Computed distance to the site's neighbours and change in volume per atom for a set of point defects in crystals that contain silicon

For 19 point defects in crystals that contain silicon, the distance to the site's neighbours and change in volume per atom were calculated with LDA using CP2K 2026.2. The results are given in the table below.

```
crystal     crystal structure                                                               defect  mean distance to neighbours (Å)  change in volume (%)
Si3Sn5                     Cm                                                                 5% C                            2.266                -4.490
TiSi5C6                  P3m1                                                              16.7% N                            1.909                -1.319
Si4Ge3                   Imm2                                            P-doped, cell of 28 atoms                            2.321                -0.703
Si3Ge4Sn                 Amm2    Al-doped, −2% biaxial strain in the (001) plane, cell of 32 atoms                            2.412                -0.407
Si3Ge2SnC2               Pmm2     P-doped, +3% biaxial strain in the (001) plane, cell of 32 atoms                            2.362                -0.284
Si4Ge3Sn                 Pmm2                     6.25% P, +4.5% biaxial strain in the (010) plane                            2.508                -0.192
Si5GeSn2                  R3m                                            P-doped, cell of 48 atoms                            2.461                -0.018
Si7Ge                   P-42m  Ga-doped, +2.4% biaxial strain in the (001) plane, cell of 32 atoms                            2.403                 0.129
SiGe5                    C2/m                                           Ga-doped, cell of 24 atoms                            2.395                 0.169
Si                       Cmcm                                           Se-doped, cell of 36 atoms                            2.511                 0.634
SiSn                     P3m1                                           Bi-doped, cell of 24 atoms                            2.821                 0.921
VCoSi            half-Heusler                                                             12.5% Ti                            2.355                 0.990
SiH                     P-3m1                                           Al-doped, cell of 36 atoms                            1.585                 1.209
Si3C2                     R3m                                                              6.25% B                            1.641                 1.246
SiGe2                   I-4m2                                           Sb-doped, cell of 30 atoms                            2.599                 1.527
SiGe                    P-3m1                     25% Ga, −1.2% biaxial strain in the (0001) plane                            2.406                 1.744
NiSi2                fluorite                                                             12.5% Cu                            2.367                 1.825
CoNi3Si8                 Cmmm                                                             12.5% Ge                            2.537                 2.084
Si3Pb3N8                   C2                                                              6.25% S                            2.245                 5.086
```

No clear relation between the distance to the site's neighbours and the change in volume per atom was found in this table. The crystals Si3Sn5 with 5% C and Si3Pb3N8 with 6.25% S had nearly the same distance to the site's neighbours (2.266 Å and 2.245 Å) but clearly different values of change in volume per atom (-4.490 % and 5.086 %). A mean distance to the site's neighbours of 1.971 Å was found for the 3 crystals that contain carbon, against 2.387 Å for the others.